Listed here are 15 films that contain selenium with their electron affinity, band gap and surface energy. These are calculated values, obtained with r2SCAN+D3(BJ) in the unnamed code, not measurements.

| crystal | crystal structure | film | electron affinity (eV) | band gap (eV) | surface energy (J/m²) |
|---|---|---|---|---|---|
| Ag2SeO4(001) | Fddd | 6.3 Å | 5.30 | 1.6 | 0.5 |
| SrAgBiSe3(010) | P2_1/m | 4.2 Å | 3.42 | 1.9 | 0.6 |
| Zn2SeS(11-20) | P3m1 | 3.9 Å | 2.96 | 3.5 | 0.5 |
| ZnCdSeS(11-20) | R3m | 12.0 Å | 3.99 | 1.9 | 0.4 |
| InCuSe2(110) | I-42d | 10.2 Å | 4.31 | 0.8 | 0.6 |
| Zn4CdTe4Se(100) | Imm2 | 6.4 Å | 3.52 | 2.0 | 0.5 |
| ZnCd2Se2S(100) | I-4m2 | 6.3 Å | 3.85 | 2.0 | 0.6 |
| Ba2HfSe4(100) | I4/mmm | 12.8 Å | 3.57 | 1.0 | 0.6 |
| Ag2SnSeS2(100) | Cmc2_1 | 12.2 Å | 4.39 | 1.2 | 0.3 |
| BaSe2(010) | C2/c | 4.8 Å | 3.84 | 1.7 | 0.5 |
| NaAuSe(11-20) | P6_3/mmc | 6.6 Å | 3.81 | 1.5 | 0.5 |
| Sr5TeSe4(001) | I4/m | 12.6 Å | 2.15 | 2.6 | 0.5 |
| Ag2HgGeSe4(100) | I-42m | 8.8 Å | 5.16 | 0.7 | 0.6 |
| Zn2BeTeSe2(11-20) | P3m1 | 6.0 Å | 3.66 | 2.2 | 0.6 |
| Sc4Se2SO3(100) | C2 | 4.4 Å | 3.45 | 2.1 | 0.5 |

The electron affinity and the band gap tend to run in opposite directions here. Where the electron affinity is larger, the band gap is mostly smaller. ZnCdSeS(11-20) and Ba2HfSe4(100) show an exception. The electron affinity is larger for ZnCdSeS(11-20) (3.99 eV, against 3.57 eV for Ba2HfSe4(100)), yet the band gap of ZnCdSeS(11-20) is larger: 1.9 eV against 1.0 eV.